For 7 point defects in crystals that contain iodine, maximum gap near the Fermi level and maximum atomic spin moment were calculated with LDA, using SIESTA 5.4.2. The results are tabulated below. Structures were relaxed beforehand with PBEsol.

| crystal | crystal structure | defect | max. gap near the Fermi level (eV) | max. spin moment of an atom (μB) |
|---|---|---|---|---|
| Rb2IBrO6 | R3m | 4.17% N | 2.026 | 0.836 |
| KI | Immm | Te-doped, −2.25% biaxial strain in the (110) plane, cell of 32 atoms | 3.066 | 0.767 |
| Rb2ICl | P4/mmm | Se-doped, cell of 32 atoms | 2.835 | 0.714 |
| K2PtI6 | P4/mnc | Te-doped, cell of 36 atoms | 0.292 | 0.646 |
| Ag5IO6 | R-3c | O interstitial, cell of 25 atoms | 0.289 | 0.577 |
| Cs2Mg2I3Br3 | P-6m2 | Al-doped, cell of 30 atoms | 2.119 | 0.370 |
| MgI2 | – | Mg vacancy, sheet, cell of 35 atoms | 3.451 | 0.216 |

No clear link between maximum atomic spin moment and maximum gap near the Fermi level appears in these data. The Mg vacancy in MgI2 has the largest maximum gap near the Fermi level, 3.451 eV. The O interstitial in Ag5IO6 has the smallest, 0.289 eV.